Listed in the table are the maximum atomic spin moment and gap between filled and empty levels of 9 point defects in crystals that contain germanium, computed with SCAN using the VASP 6.6.1 code. Keep in mind that a different method, PBE, was used to relax the crystal structures before these calculations were done.

```json
[
  {"crystal": "SiGeO4", "crystal structure": "C222_1", "defect": "N-doped, cell of 24 atoms", "max. spin moment of an atom (μB)": 0.613, "gap between filled and empty levels (eV)": 2.0},
  {"crystal": "GeO2", "crystal structure": "rutile", "defect": "N-doped, cell of 24 atoms", "max. spin moment of an atom (μB)": 0.638, "gap between filled and empty levels (eV)": 1.6},
  {"crystal": "Zr3GeO8", "crystal structure": "I-42m", "defect": "Zr vacancy (4-fold site), cell of 23 atoms", "max. spin moment of an atom (μB)": 0.666, "gap between filled and empty levels (eV)": 0.6},
  {"crystal": "Si3Ge3N8", "crystal structure": "Pm", "defect": "Si vacancy (site 2 of 3), cell of 27 atoms", "max. spin moment of an atom (μB)": 0.715, "gap between filled and empty levels (eV)": 0.2},
  {"crystal": "Mg2GeO4", "crystal structure": "P-3m1", "defect": "N-doped, cell of 28 atoms", "max. spin moment of an atom (μB)": 0.536, "gap between filled and empty levels (eV)": 0.0},
  {"crystal": "Si2GeO6", "crystal structure": "C2", "defect": "25% Al", "max. spin moment of an atom (μB)": 0.235, "gap between filled and empty levels (eV)": 0.0},
  {"crystal": "Li2CdGeO4", "crystal structure": "C222_1", "defect": "Cd vacancy, cell of 31 atoms", "max. spin moment of an atom (μB)": 0.498, "gap between filled and empty levels (eV)": 0.0},
  {"crystal": "GeSnO4", "crystal structure": "P2_1/c", "defect": "25% In", "max. spin moment of an atom (μB)": 0.152, "gap between filled and empty levels (eV)": 0.0},
  {"crystal": "HfTiGe2O8", "crystal structure": "I-4m2", "defect": "Al-doped, cell of 24 atoms", "max. spin moment of an atom (μB)": 0.152, "gap between filled and empty levels (eV)": 0.0}
]
```

Crystals with a larger maximum atomic spin moment tend to have a larger gap between filled and empty levels as well, although the trend is not strict. The Si vacancy in Si3Ge3N8 and N-doped SiGeO4 are an example that does not fit. Although the maximum atomic spin moment of the Si vacancy in Si3Ge3N8 is larger (0.715 μB, versus 0.613 μB for N-doped SiGeO4), its gap between filled and empty levels is smaller (0.2 eV, versus 2.0 eV).